### Point defects in crystals that contain tantalum: calculated density of states near the Fermi level, change in volume per atom and distance to the site's neighbours

I calculated the density of states near the Fermi level, change in volume per atom and distance to the site's neighbours of 10 point defects in crystals that contain tantalum with HSE06 in the unnamed plane-wave code and list the results in the table below.

| crystal | crystal structure | defect | DOS within 0.4 eV of the Fermi level (states/eV per atom) | change in volume (%) | mean distance to neighbours (Å) |
|---|---|---|---|---|---|
| TaSn2 | I4/mcm | Al-doped, cell of 24 atoms | 0.39 | 0.5 | 3.35 |
| TaV2 | cubic Laves | 12.5% Sc | 1.03 | 2.2 | 3.07 |
| Ta | bcc | 1.85% Y | 1.09 | 1.1 | 3.05 |
| Ta15W | Pm-3m | Zr-doped, cell of 32 atoms | 1.06 | 0.8 | 2.95 |
| TaGe2 | P6_222 | Ga-doped, cell of 27 atoms | 0.26 | −0.1 | 2.78 |
| Ta2Ni3 | P4/nmm | Hf-doped, cell of 40 atoms | 0.32 | 0.6 | 2.64 |
| TaAlCo2 | Heusler | Si-doped, cell of 32 atoms | 0.14 | −0.5 | 2.54 |
| TaCo3 | Cu3Au type | 25% W | 0.45 | −1.0 | 2.50 |
| TaN | WC type | V-doped, cell of 36 atoms | 0.03 | −1.0 | 2.20 |
| Ta4AlC3 | P6_3/mmc | 4.17% Ti | 0.25 | −0.5 | 2.19 |

The density of states near the Fermi level ranges from 0.03 states/eV per atom for V-doped TaN to 1.09 states/eV per atom for Ta with 1.85% Y. As a rule, though not without exceptions, the crystals with a higher density of states near the Fermi level are also those whose change in volume per atom is larger. Compare TaCo3 with 25% W and Ga-doped TaGe2. The density of states near the Fermi level of TaCo3 with 25% W is higher (0.45 states/eV per atom against 0.26 states/eV per atom), but its change in volume per atom is smaller (−1.0 % against −0.1 %), contrary to the tendency.